Computed onset of strong absorption and reflectance at 589 nm of crystals of 5 elements

All 11 crystals of 5 elements in the table were calculated in VASP with r2SCAN (shifted to the HSE06 gap), and the onset of strong absorption and reflectance at 589 nm given are the resulting values.

```
crystal        structure  onset of absorption above 10 per μm (eV)  reflectance at 589 nm (%)
MgZnGa2In2O8          Pm                                      4.70                        9.3
ZnGa2In2CdO8          Pm                                      4.14                       10.9
Ca2AgAu3Si2S8         P2                                      3.51                       19.0
CaAgAuSiS4            C2                                      3.55                       19.1
Ca2Ag3AuSi2S8         P2                                      3.45                       20.2
Mg2Ag4GeSnSe8         C2                                      2.42                       24.3
Ag2HgSnSe2S2          Cm                                      2.02                       26.5
Ag2HgSnSe2S2        Amm2                                      2.04                       26.5
Ag2HgSnSe2S2          C2                                      2.00                       26.9
Ag2HgSnSe2S2        Fmm2                                      1.97                       27.1
Cu2HgGeTeS3           Cm                                      1.88                       31.1
```

MgZnGa2In2O8 has the highest onset of strong absorption in the table, at 4.70 eV, while Cu2HgGeTeS3 has the lowest onset of strong absorption, at 1.88 eV. A higher reflectance at 589 nm tends to go with a lower onset of strong absorption, although not in every case. One exception is CaAgAuSiS4 against Ca2AgAu3Si2S8: CaAgAuSiS4 has the higher reflectance at 589 nm (19.1 % against 19.0 %), yet its onset of strong absorption is higher, at 3.55 eV compared with 3.51 eV. Taking only the 5 crystals that contain mercury, the mean onset of strong absorption is 1.98 eV. For the others it is 3.63 eV.